A look at density of states near the Fermi level, lattice parameter a and formation energy in crystals of space group C2/m that contain iron

None of the values below were measured. The density of states near the Fermi level, lattice parameter a and formation energy of these 6 crystals of space group C2/m that contain iron were calculated with LDA in VASP. Unlike the other columns, the mean atomic mass needs no calculation, since the formula alone fixes it.

```json
[
  {"crystal": "MnFe3", "mean atomic mass (u)": 55.62, "DOS within 0.2 eV of the Fermi level (states/eV per atom)": 1.6, "a (Å)": 7.95, "formation energy (eV/atom)": -0.088},
  {"crystal": "Mn2Fe3", "mean atomic mass (u)": 55.48, "DOS within 0.2 eV of the Fermi level (states/eV per atom)": 1.6, "a (Å)": 7.97, "formation energy (eV/atom)": -0.076},
  {"crystal": "Fe2Ni3", "mean atomic mass (u)": 57.55, "DOS within 0.2 eV of the Fermi level (states/eV per atom)": 1.1, "a (Å)": 8.11, "formation energy (eV/atom)": -0.011},
  {"crystal": "Fe7Ni", "mean atomic mass (u)": 56.20, "DOS within 0.2 eV of the Fermi level (states/eV per atom)": 1.2, "a (Å)": 9.11, "formation energy (eV/atom)": 0.029},
  {"crystal": "FeHgPd2O4", "mean atomic mass (u)": 66.66, "DOS within 0.2 eV of the Fermi level (states/eV per atom)": 0.6, "a (Å)": 11.93, "formation energy (eV/atom)": -0.796},
  {"crystal": "Ti2FeS4", "mean atomic mass (u)": 39.97, "DOS within 0.2 eV of the Fermi level (states/eV per atom)": 0.5, "a (Å)": 12.13, "formation energy (eV/atom)": -1.414}
]
```

Looking at lattice parameter a alone, Ti2FeS4 leads with 12.13 Å, and MnFe3 trails with 7.95 Å. By and large, the higher the density of states near the Fermi level, the smaller the lattice parameter a. The tendency has exceptions, among them Fe7Ni and Fe2Ni3. Although the density of states near the Fermi level of Fe7Ni is higher, at 1.2 states/eV per atom against 1.1 states/eV per atom, its lattice parameter a is larger: 9.11 Å against 8.11 Å.